**Calculated longitudinal speed of sound and elastic constant C12 of crystals that contain cadmium**

We calculated longitudinal speed of sound and elastic constant C12 for 17 crystals that contain cadmium with PET-MAD-S 1.6+D3(BJ). UPET was used for all runs. The results are listed below.

<table>
<tr><th>crystal</th><th>longitudinal speed of sound (km/s)</th><th>C12 (GPa)</th></tr>
<tr><td>Zn3CdSeS3 (P3m1)</td><td>4.71</td><td>52</td></tr>
<tr><td>Ga2CdS4 (spinel)</td><td>5.16</td><td>79</td></tr>
<tr><td>Zn2Cd4TeS5 (P3m1)</td><td>4.15</td><td>47</td></tr>
<tr><td>Cd4Hg2TeS5 (P3m1)</td><td>3.54</td><td>48</td></tr>
<tr><td>AlCd2AgSe4 (I-42m)</td><td>3.75</td><td>48</td></tr>
<tr><td>Mg2Cd4TeS5 (P3m1)</td><td>4.29</td><td>45</td></tr>
<tr><td>Zn2CdHgS4 (R3m)</td><td>4.17</td><td>50</td></tr>
<tr><td>Zn2Cd3Se2S3 (R3m)</td><td>4.15</td><td>44</td></tr>
<tr><td>CdAg2SiTe4 (I-42m)</td><td>3.37</td><td>42</td></tr>
<tr><td>Zn2Cd3HgSe6 (P3m1)</td><td>3.57</td><td>41</td></tr>
<tr><td>Mg2ZnCdTe4 (P-4m2)</td><td>3.56</td><td>20</td></tr>
<tr><td>CdAg2SnTe4 (I-42m)</td><td>3.08</td><td>40</td></tr>
<tr><td>Zn2CdHgSe4 (R3m)</td><td>3.62</td><td>40</td></tr>
<tr><td>Be3CdSeS3 (P3m1)</td><td>5.97</td><td>49</td></tr>
<tr><td>Cd3Hg2Se2S3 (R3m)</td><td>3.44</td><td>47</td></tr>
<tr><td>ZnCd4Te3Se2 (R3m)</td><td>3.37</td><td>33</td></tr>
<tr><td>MgCd4Te3Se2 (R3m)</td><td>3.36</td><td>32</td></tr>
</table>

In most cases, the crystal with the higher longitudinal speed of sound also has the higher elastic constant C12. Zn2Cd3Se2S3 and Cd4Hg2TeS5 go against this tendency. Zn2Cd3Se2S3 has the higher longitudinal speed of sound of the two (4.15 km/s against 3.54 km/s). Yet its elastic constant C12 is lower: 44 GPa against 48 GPa.

Cd4Hg2TeS5 and Mg2ZnCdTe4 are close in longitudinal speed of sound (3.54 km/s, 3.56 km/s) but not in elastic constant C12 (48 GPa, 20 GPa). Of all crystals listed, Ga2CdS4 has the highest elastic constant C12 (79 GPa) and Mg2ZnCdTe4 the lowest (20 GPa).